We calculated the lattice parameter a and density of 6 crystals of space group I4_1/amd that contain tin with LDA, using SIESTA 5.4.2, and the results are listed below. The mean atomic mass in the table is not a calculated result. It follows directly from the formula.

\begin{tabular}{lrrr}
\hline
crystal & a (Å) & mean atomic mass (u) & density (g/cm³) \\
\hline
Sn & 5.7968 & 119 & 7.39 \\
AgSn & 4.2649 & 113 & 9.20 \\
SiSn2 & 5.4582 & 89 & 6.43 \\
Ge2Sn & 4.2084 & 88 & 5.52 \\
Si2Sn & 4.0707 & 58 & 4.01 \\
SnO2 & 4.0021 & 50 & 6.09 \\
\hline
\end{tabular}

On the whole, a higher mean atomic mass goes with a larger lattice parameter a in this table. Expect some exceptions. The tendency does not hold for AgSn and SiSn2. The mean atomic mass of AgSn is 113 u and that of SiSn2 is 89 u, but the lattice parameter a of AgSn (4.2649 Å) is smaller than that of SiSn2 (5.4582 Å).